The following 10 crystals that contain palladium were calculated with PET-OMat-S in UPET 0.3.1, and the table gives their mean nearest-neighbour distance and density. The column of mean atomic mass is included for reference and is determined by composition alone.

```
crystal,structure,mean nearest-neighbour distance (Å),mean atomic mass (u),density (g/cm³)
Pd5Pt,Pmmm,2.78,121,13.1
CoNi2Pd3Si3,I-4m2,2.41,64,7.4
Ag2PdSn,Pmn2_1,2.88,110,10.1
Pd3PtSi4,Cmc2_1,2.45,78,8.6
CoPdPtSi3,P4mm,2.54,74,9.3
Mn2PdPt,Pmmm,2.71,103,11.3
Fe2CuPd,P3m1,2.59,70,9.1
CoNi3Pd2,Amm2,2.50,75,10.0
PdS,NiAs type,2.54,69,7.0
Ti2PdIrSi4,Pm,2.45,63,7.2
```

The mean atomic mass and the density broadly rise together: a higher mean atomic mass usually comes with a higher density. Pd3PtSi4 and CoPdPtSi3 do not follow this tendency. Pd3PtSi4 has the higher mean atomic mass (78 u against 74 u), but its density (8.6 g/cm³) is lower than that of CoPdPtSi3 (9.3 g/cm³). Density is mean atomic mass over volume per atom. The mean atomic mass of Pd3PtSi4 is higher than that of CoPdPtSi3, but the volume per atom is larger, 15.140 Å³ against 13.211 Å³, and this makes Pd3PtSi4 the less dense crystal. The mean density is 10.6 g/cm³ over the 4 crystals that contain platinum and 8.5 g/cm³ over all other entries. At the upper end of the density range is Pd5Pt with 13.1 g/cm³. At the lower end is PdS with 7.0 g/cm³.